Here we present distance to the site's neighbours, substitution energy and change in volume per atom for 12 zinc-doped crystals, all calculated with SevenNet-l3i5 in SevenNet.

| crystal | crystal structure | defect | mean distance to neighbours (Å) | substitution energy (eV) | change in volume (%) |
|---|---|---|---|---|---|
| InBi | P4/nmm | Zn-doped, cell of 32 atoms | 3.220 | 0.3 | −0.72 |
| Ti2Ag | I4/mmm | Zn-doped, cell of 27 atoms | 2.918 | −0.2 | −0.46 |
| Al7Ga | Cmmm | Zn-doped, cell of 32 atoms | 2.865 | −0.1 | −0.49 |
| GaCuHg2Te4 | I-4 | Zn-doped, cell of 40 atoms | 2.687 | −0.5 | 0.72 |
| AlGa2Sb3 | Cm | Zn-doped, cell of 24 atoms | 2.664 | 0.0 | −0.29 |
| AlInSbAs | R3m | Zn-doped, cell of 28 atoms | 2.612 | 0.1 | −0.28 |
| Pd4Pt2Si3 | Amm2 | Zn-doped, cell of 36 atoms | 2.577 | 1.1 | 0.36 |
| MgB2 | P6/mmm | Zn-doped, cell of 72 atoms | 2.497 | 1.0 | −0.08 |
| GaAs | I-4m2 | Zn-doped, −3% biaxial strain in the (001) plane, cell of 32 atoms | 2.440 | 0.2 | −0.04 |
| AlGaAsP | Pmm2 | Zn-doped, cell of 32 atoms | 2.427 | 0.7 | −0.21 |
| Li2O | R-3m | Zn-doped, +1.6% biaxial strain in the (111) plane, cell of 24 atoms | 2.080 | 2.4 | 4.23 |
| GaBO3 | R-3c | Zn-doped, cell of 40 atoms | 1.808 | 5.6 | 2.55 |

- The distance to the site's neighbours is largest for Zn-doped InBi (3.220 Å) and smallest for Zn-doped GaBO3 (1.808 Å).
- As a general tendency, the change in volume per atom is smaller in crystals whose distance to the site's neighbours is larger.
- The trend does not hold for Zn-doped GaCuHg2Te4 and Zn-doped AlGaAsP. Although Zn-doped GaCuHg2Te4 has the larger distance to the site's neighbours (2.687 Å versus 2.427 Å), its change in volume per atom of 0.72 % is larger than the −0.21 % of Zn-doped AlGaAsP.

Defect energies are for neutral defects, with atoms exchanged with the pure elements.